This page collects the calculated linear thermal expansion coefficient at 300 K, Drude plasma energy and transverse speed of sound of 9 crystals of space group Cmcm, obtained with PBEsol in VASP.

| crystal | linear thermal expansion at 300 K (×10⁻⁶/K) | Drude plasma energy (eV) | transverse speed of sound (km/s) |
|---|---|---|---|
| NbB | 5 | 4.918 | 5.26 |
| LaPd | 12 | 4.824 | 1.54 |
| ZrPt | 7 | 3.784 | 2.15 |
| YSi | 9 | 3.720 | 3.84 |
| ZrSi | 7 | 3.635 | 4.12 |
| CaSi | 13 | 3.019 | 4.09 |
| SrSi | 13 | 2.553 | 3.04 |
| BaSi | 12 | 2.056 | 2.04 |
| BaSn | 14 | 1.810 | 1.71 |

NbB tops the table in Drude plasma energy with 4.918 eV, while BaSn is at the bottom with 1.810 eV. Crystals with a higher Drude plasma energy mostly have a smaller linear thermal expansion coefficient at 300 K. LaPd and ZrSi are an exception. With 4.824 eV against 3.635 eV, LaPd has the higher Drude plasma energy, yet its linear thermal expansion coefficient at 300 K of 12 ×10⁻⁶/K is larger than the 7 ×10⁻⁶/K of ZrSi. Likewise, CaSi has a higher Drude plasma energy than BaSi (3.019 eV against 2.056 eV), yet its linear thermal expansion coefficient at 300 K is larger, at 13 ×10⁻⁶/K against 12 ×10⁻⁶/K. With one element replaced by the next in its group, the Drude plasma energy goes down each time: CaSi 3.019 eV, SrSi 2.553 eV, BaSi 2.056 eV.